### Crystals that contain sulfur, density, minimum direct gap and mean nearest-neighbour distance

The numbers in this table are calculated, not measured: density, minimum direct gap and mean nearest-neighbour distance for 15 crystals that contain sulfur, from optB88-vdW runs in CP2K. The mean atomic mass doesn't depend on the calculations at all. It follows from the formula.

| crystal | density (g/cm³) | minimum direct gap (eV) | mean atomic mass (u) | mean nearest-neighbour distance (Å) |
|---|---|---|---|---|
| Ca4Te3S (Pm-3m) | 4.0 | 1.8 | 72 | 3.1097 |
| Ba4Te3S (Pm-3m) | 4.8 | 1.6 | 121 | 3.4604 |
| HfS2 (P6_3mc) | 6.0 | 1.9 | 81 | 2.5489 |
| Zn3CdSeS3 (P3m1) | 4.4 | 1.2 | 60 | 2.3946 |
| Cd3PbS4 (R3m) | 4.9 | 1.3 | 84 | 2.6107 |
| TiSeS (I2_12_12_1) | 3.3 | 1.4 | 53 | 2.3259 |
| Li3NbS4 (P-43m) | 1.9 | 3.0 | 30 | 2.3720 |
| Mo2Se3S (P-3m1) | 6.1 | 1.3 | 77 | 2.5249 |
| ZrSeS (P3m1) | 4.6 | 1.2 | 67 | 2.6245 |
| Al2SeS (P6_3mc) | 2.9 | 2.2 | 41 | 2.4024 |
| ScZn2S3F (P-6m2) | 4.3 | 1.7 | 42 | 2.4327 |
| W2SeS3 (Cm) | 7.9 | 1.6 | 90 | 2.4429 |
| CaS (rock salt) | 2.6 | 3.2 | 36 | 2.8499 |
| SiS2 (Ibam) | 2.1 | 2.9 | 31 | 2.1487 |
| W2Te3S (P3m1) | 8.8 | 0.4 | 130 | 2.6581 |

In most cases the crystal with the higher mean atomic mass also has the higher density. Ba4Te3S and Mo2Se3S don't fit this. The mean atomic mass of Ba4Te3S is higher (121 u vs. 77 u), but its density of 4.8 g/cm³ is lower than the 6.1 g/cm³ of Mo2Se3S. The lower density of Ba4Te3S comes from its atoms taking up more room: 41.44 Å³ per atom for Ba4Te3S, 20.81 Å³ for Mo2Se3S. That outweighs the heavier atoms, since density is mean atomic mass over volume per atom.